We ran r2SCAN in GPAW 26.7.0 on 15 crystals that contain molybdenum. What came out is the mean nearest-neighbour distance and formation energy you see in the table.

| crystal | structure | mean nearest-neighbour distance (Å) | formation energy (eV/atom) |
|---|---|---|---|
| TaNbW5Mo | R3m | 2.7393 | −0.067 |
| ZrMoCN | P3m1 | 2.2267 | −0.527 |
| ZrMoSiC | R3m | 2.3006 | −0.423 |
| Al2Mo3 | P4/mbm | 2.5328 | −0.010 |
| TaMoN2 | P-3m1 | 2.1906 | −0.758 |
| Nb2Ru9Mo | P4/mmm | 2.7082 | −0.110 |
| TaWMo2P4 | Pmm2 | 2.4653 | −0.705 |
| Nb2Ru3MoSi3 | Amm2 | 2.5008 | −0.588 |
| TlMo6Te8 | R-3 | 2.7539 | −0.313 |
| MoGe | WC type | 2.5666 | −0.059 |
| Nb5MoAs3C3 | P3m1 | 2.3323 | −0.472 |
| W3MoSi6Ge2 | C2/m | 2.6057 | −0.224 |
| TaMo | I4_1/amd | 2.7906 | −0.088 |
| TaMoN | I-4m2 | 2.1353 | −0.722 |
| TiVMoSi6 | P2 | 2.5039 | −0.469 |

For the formation energy, the two ends are Al2Mo3 at −0.010 eV/atom and TaMoN2 at −0.758 eV/atom. Now compare the mean nearest-neighbour distance with the formation energy. A larger mean nearest-neighbour distance mostly comes with a higher formation energy. The trend isn't perfect. Compare TlMo6Te8 with Al2Mo3. Mean nearest-neighbour distance: 2.7539 Å and 2.5328 Å. Formation energy: −0.313 eV/atom and −0.010 eV/atom. So TlMo6Te8 has the larger mean nearest-neighbour distance, but its formation energy is lower.